### Calculated work function, mean nearest-neighbour distance and surface energy for films with (010) faces

Using VASP and PBEsol, the work function, mean nearest-neighbour distance and surface energy were calculated for 9 films with (010) faces, as listed in the table below.

| crystal | crystal structure | film | work function (eV) | mean nearest-neighbour distance (Å) | surface energy (J/m²) |
|---|---|---|---|---|---|
| VMnB2(010) | Amm2 | 9.0 Å | 4.710 | 1.945 | 4.43 |
| IrWO4(010) | Cmmm | 10.0 Å | 4.801 | 1.959 | 1.10 |
| Nb2CN(010) | Pmmn | 8.8 Å | 3.364 | 2.131 | 1.57 |
| Si4GeC(010) | Imm2 | 5.4 Å | 5.115 | 2.141 | 1.25 |
| NiPdSi2(010) | Pmmn | 6.6 Å | 4.848 | 2.346 | 1.55 |
| Ni3Te2(010) | P2_1/m | 3.7 Å | 4.720 | 2.372 | 0.95 |
| NiPdGe2(010) | Pmc2_1 | 6.0 Å | 4.310 | 2.410 | 1.66 |
| TaAl2Pt(010) | Pmc2_1 | 17.0 Å | 4.124 | 2.668 | 2.49 |
| TaW(010) | Cmmm | 9.1 Å | 4.842 | 2.722 | 2.97 |

In this table, the mean nearest-neighbour distance and the surface energy show no clear relation. The largest mean nearest-neighbour distance belongs to TaW(010), and the smallest to VMnB2(010).